For 8 crystals of space group R3 I ran PBE calculations in FLEUR. The table shows the resulting band gaps. The crystal structures come from a prior PBEsol relaxation. The average atomic mass is fixed by the formula, so it doesn't depend on the calculations.

| crystal | mean atomic mass (u) | band gap (eV) |
|---|---|---|
| Co4Si3Ge | 49.08 | 0.0 |
| ScGaBi2O6 | 62.86 | 3.1 |
| Cd2GeSnO6 | 51.22 | 0.9 |
| MgHf2ZnO6 | 54.27 | 4.5 |
| MgTiBi2S6 | 68.25 | 0.8 |
| CrAlMo4N6 | 45.57 | 0.0 |
| CoIr3Sn4 | 138.80 | 0.0 |
| Fe3RuSn4 | 92.93 | 0.0 |

In this set, the mean atomic mass and the band gap don't seem to be connected in any obvious way. Taking only the 3 crystals that contain oxygen, the average band gap is 2.8 eV. The remaining crystals average 0.2 eV.